### Results for barium-doped crystals: change in volume per atom, density of states near the Fermi level and distance to the site's neighbours

The following table gives the change in volume per atom, density of states near the Fermi level and distance to the site's neighbours for 14 barium-doped crystals. The values are results of r2SCAN calculations run in the unnamed code.

```
crystal,crystal structure,defect,change in volume (%),DOS within 0.4 eV of the Fermi level (states/eV per atom),mean distance to neighbours (Å)
SrHfP2,R-3m,"Ba-doped, cell of 28 atoms",1.31,0.12,3.0840
YP,rock salt,"Ba-doped, cell of 32 atoms",2.84,0.14,3.0064
Sr2TiFeO6,Fm-3m,"Ba-doped, cell of 40 atoms",1.00,0.16,2.7849
ThWB4,Cmmm,"Ba-doped, cell of 24 atoms",2.11,0.23,2.9656
CsAgF3,I4/mcm,"Ba-doped, cell of 30 atoms",-0.59,0.29,2.9573
SrNb3O6,R3m,"Ba-doped, cell of 70 atoms",0.40,0.40,2.6917
TiN,rock salt,"Ba-doped, cell of 54 atoms",4.12,0.40,2.4093
LaRu3Si2,P6/mmm,"Ba-doped, cell of 54 atoms",0.53,0.41,3.4313
CaAl2Ni3,P6/mmm,"Ba-doped, cell of 36 atoms",1.97,0.43,3.2449
La2Mg17,R-3m,"Ba-doped, cell of 38 atoms",1.75,0.44,3.8507
LaPd2Ge2,I4/mmm,"Ba-doped, cell of 25 atoms",1.76,0.56,3.3981
ThAu,Cmcm,"Ba-doped, cell of 24 atoms",2.31,1.00,3.3321
Ac3In,P6_3/mmc,"Ba-doped, cell of 24 atoms",0.45,1.06,3.8460
SrCa5,C2/m,"Ba-doped, cell of 36 atoms",0.46,1.11,4.0445
```

- The largest distance to the site's neighbours in the table belongs to Ba-doped SrCa5 (4.0445 Å), whereas the smallest distance to the site's neighbours is found for Ba-doped TiN (2.4093 Å).
- Crystals with a larger distance to the site's neighbours tend to have a higher density of states near the Fermi level as well, although the relation is not strict.
- A counterexample is provided by Ba-doped SrHfP2 and Ba-doped TiN. The former has the larger distance to the site's neighbours, 3.0840 Å as opposed to 2.4093 Å, but the lower density of states near the Fermi level, 0.12 states/eV per atom as opposed to 0.40 states/eV per atom.
- Although the distance to the site's neighbours of Ba-doped La2Mg17 (3.8507 Å) is close to that of Ba-doped Ac3In (3.8460 Å), the two differ clearly in density of states near the Fermi level, with 0.44 states/eV per atom against 1.06 states/eV per atom.